### A comparison of Debye temperature, bulk modulus and mean nearest-neighbour distance across crystals that contain lanthanum

For 12 crystals that contain lanthanum, the Debye temperature, bulk modulus and mean nearest-neighbour distance were calculated with MACE-MPA-0+D3(BJ) using MACE 0.3.16, and the results are gathered in the following table. It should be kept in mind that such calculations do not establish whether every one of these crystals can be synthesised, and some are known only as hypothetical structures.

```
crystal                    elastic Debye temperature (K)  bulk modulus (GPa)  mean nearest-neighbour distance (Å)
K2LaScTe4 (C2/m)                                  196.46               28.37                               3.1186
La4C4SO3 (Cm)                                     244.68               75.49                               2.0236
LaTaPb2O6 (C2/m)                                  275.59              122.93                               2.1517
LaLu5ScAlO12 (Cm)                                 357.84              138.20                               2.0340
LaLuY2O6 (Cm)                                     359.18              132.38                               2.2393
LaLuTa2O8 (C2)                                    394.28              153.72                               1.9812
La2Si2O7 (P2_1/m)                                 412.59               94.50                               1.7650
LaTaSi2O8 (I-4m2)                                 517.03              189.98                               1.7490
LaScSi2O7 (C2)                                    535.74              135.89                               1.7408
LaScAl2O6 (P-3m1)                                 538.06              157.94                               1.9338
LaGaO3 (cubic perovskite)                         545.06              197.59                               2.1049
NaLaTi2O6 (P4/mmm)                                647.30              196.08                               2.0871
```

The highest Debye temperature in the table is found for NaLaTi2O6, namely 647.30 K, and the lowest for K2LaScTe4, namely 196.46 K. As a rough tendency, rather than a strict rule, the bulk modulus is higher for those crystals whose Debye temperature is higher. The comparison between La2Si2O7 and LaLu5ScAlO12 does not fit this picture. The Debye temperature of La2Si2O7 is 412.59 K, higher than the 357.84 K of LaLu5ScAlO12, but the bulk modulus of La2Si2O7 is lower, at 94.50 GPa compared with 138.20 GPa.